Calculated defect formation energy and maximum shift of a host atom, point defects in crystals that contain bromine

Calculated values of defect formation energy and maximum shift of a host atom for 13 point defects in crystals that contain bromine are given below. All runs used PET-OMat-S+D3(BJ) in UPET.

<table>
<tr><th>crystal</th><th>crystal structure</th><th>defect</th><th>defect formation energy (eV)</th><th>max. shift of a host atom (Å)</th></tr>
<tr><td>CdBiBrO2</td><td>P2_1/m</td><td>Cd vacancy, cell of 29 atoms</td><td>4.6</td><td>0.617</td></tr>
<tr><td>ZrBrN</td><td>Pmmn</td><td>N vacancy, cell of 23 atoms</td><td>3.6</td><td>0.069</td></tr>
<tr><td>LiH2BrO</td><td>Cmcm</td><td>Li vacancy (2-fold site), cell of 39 atoms</td><td>3.5</td><td>0.201</td></tr>
<tr><td>BeBr2</td><td>Ibam</td><td>Xe interstitial, cell of 31 atoms</td><td>2.3</td><td>1.764</td></tr>
<tr><td>SbSBr</td><td>Pnma</td><td>S-on-Br antisite, cell of 24 atoms</td><td>1.5</td><td>0.255</td></tr>
<tr><td>K4Br3Cl</td><td>Im-3m</td><td>K interstitial, cell of 33 atoms</td><td>1.5</td><td>0.954</td></tr>
<tr><td>AgBr</td><td>rock salt</td><td>Cu interstitial, cell of 33 atoms</td><td>1.3</td><td>0.229</td></tr>
<tr><td>Sb4AsTe4Br</td><td>–</td><td>Te vacancy (site 1 of 4), sheet, cell of 19 atoms</td><td>1.2</td><td>0.695</td></tr>
<tr><td>NiIBr</td><td>R3m</td><td>Ni vacancy, cell of 23 atoms</td><td>0.7</td><td>0.142</td></tr>
<tr><td>LiSbBr4</td><td>R-3m</td><td>Sb-on-Li antisite, cell of 24 atoms</td><td>0.5</td><td>0.101</td></tr>
<tr><td>Ag4Br3Cl</td><td>Pm-3m</td><td>Cl interstitial, cell of 33 atoms</td><td>0.1</td><td>0.957</td></tr>
<tr><td>SbSeBr</td><td>Pnma</td><td>Br-on-Se antisite, cell of 24 atoms</td><td>0.0</td><td>0.271</td></tr>
<tr><td>AlCuBrN</td><td>I2_12_12_1</td><td>Li interstitial, +1.6% biaxial strain in the (001) plane, cell of 33 atoms</td><td>−0.5</td><td>0.198</td></tr>
</table>

At the top of the range for maximum shift of a host atom stood the Xe interstitial in BeBr2 with 1.764 Å, and at the bottom stood the N vacancy in ZrBrN with 0.069 Å. No clear relation between the defect formation energy and the maximum shift of a host atom was seen in this table.